Table of defect formation energy and maximum gap near the Fermi level for nitrogen vacancies in crystals that contain nitrogen

Calculated defect formation energy and maximum gap near the Fermi level for 8 nitrogen vacancies in crystals that contain nitrogen. Method PBE, program ABINIT.

```
crystal     crystal structure                                      defect  defect formation energy (eV)  max. gap near the Fermi level (eV)
Sc2InN3                 P-3m1   N vacancy (site 2 of 4), cell of 35 atoms                         1.182                                0.28
AlGa3In2N6               P3m1   N vacancy (site 2 of 6), cell of 35 atoms                         2.596                                0.79
Hf3N4                   I-43d                 N vacancy, cell of 27 atoms                         3.173                                0.72
Si3N4                    P31c   N vacancy (site 3 of 4), cell of 27 atoms                         3.249                                1.23
Si3Ge3N8                 Imm2   N vacancy (site 3 of 4), cell of 27 atoms                         3.981                                0.75
ZrSi5N8                   I-4  N vacancy (next to 3 Si), cell of 27 atoms                         4.567                                1.13
GaAl3N4                Pmc2_1   N vacancy (site 1 of 4), cell of 31 atoms                         5.035                                2.23
Si3Ge2SnN8                 Pm   N vacancy (site 8 of 8), cell of 27 atoms                         5.058                                1.53
```

Of all entries, the N vacancy in Si3Ge2SnN8 has the highest defect formation energy and the N vacancy in Sc2InN3 the lowest (5.058 eV and 1.182 eV). Where the defect formation energy is higher, the maximum gap near the Fermi level is mostly larger too. The N vacancy in Hf3N4 and the N vacancy in AlGa3In2N6 go against the trend. Defect formation energy: 3.173 eV and 2.596 eV. Maximum gap near the Fermi level: 0.72 eV and 0.79 eV, so the maximum gap near the Fermi level of the N vacancy in Hf3N4 is smaller. The defects are neutral. Their energies refer to atoms exchanged with the pure elements.